The table below gives the surface energy and electron affinity of 11 films that contain lead, calculated with PBEsol in GPAW.

\begin{tabular}{lrrrr}
\hline
crystal & crystal structure & film & surface energy (J/m²) & electron affinity (eV) \\
\hline
Sn2Pb3S5(010) & C2/m & 5.8 Å & 0.134 & 3.0 \\
Pb5SeS4(010) & Immm & 5.9 Å & 0.172 & 3.0 \\
PbSe(110) & rock salt & 4.3 Å & 0.270 & 3.3 \\
PbCl2(110) & fluorite & 12.2 Å & 0.197 & 3.4 \\
PbHCl(11-20) & P6\_3/mmc & 5.9 Å & 0.212 & 3.7 \\
SnPbTe2(110) & P4/mmm & 12.7 Å & 0.216 & 3.7 \\
Pb3Te2S(100) & I4/mmm & 4.5 Å & 0.207 & 3.7 \\
Pb4TeSe2S(100) & I4/mmm & 15.4 Å & 0.295 & 3.8 \\
PbGeO3(001) & C2/m & 13.4 Å & 0.365 & 4.1 \\
Sn2PbSe2S(10-10) & P-3m1 & 10.9 Å & 0.422 & 4.4 \\
Cd2Pb3Te5(100) & C2/m & 6.4 Å & 0.476 & 4.6 \\
\hline
\end{tabular}

In most cases, a crystal whose surface energy is higher also has a larger electron affinity. The trend does not hold for PbSe(110) and Pb3Te2S(100). Although PbSe(110) has a higher surface energy (0.270 J/m² versus 0.207 J/m²), its electron affinity is smaller, at 3.3 eV compared with 3.7 eV.